This page collects calculated longitudinal speed of sound and shear modulus for 8 crystals that contain nickel. The calculations used CHGNet 0.3.0 as implemented in the chgnet package.

| crystal | longitudinal speed of sound (km/s) | shear modulus (GPa) |
|---|---|---|
| HfTiNi2O6 (R3) | 5.602 | 53.3 |
| Ba4FeNiO8 (Pc) | 3.522 | 15.7 |
| Na2NiF6 (Fm-3m) | 4.085 | 13.0 |
| K2NiF6 (Fm-3m) | 3.496 | 10.3 |
| Ti2CoNiO6 (R3) | 6.169 | 43.6 |
| NiSi (P4/mmm) | 5.942 | 41.5 |
| CaNi5 (P6/mmm) | 5.562 | 56.5 |
| Cs2NiF6 (Fm-3m) | 2.282 | 3.4 |

There is a general tendency for the longitudinal speed of sound to be higher in crystals where the shear modulus is higher. The tendency does not hold for CaNi5 and Ti2CoNiO6. With a shear modulus of 56.5 GPa against 43.6 GPa, CaNi5 still has a longitudinal speed of sound of 5.562 km/s, which is lower than the 6.169 km/s of Ti2CoNiO6. Among the 3 crystals that contain fluorine, the longitudinal speed of sound averages 3.288 km/s. The other crystals average 5.359 km/s.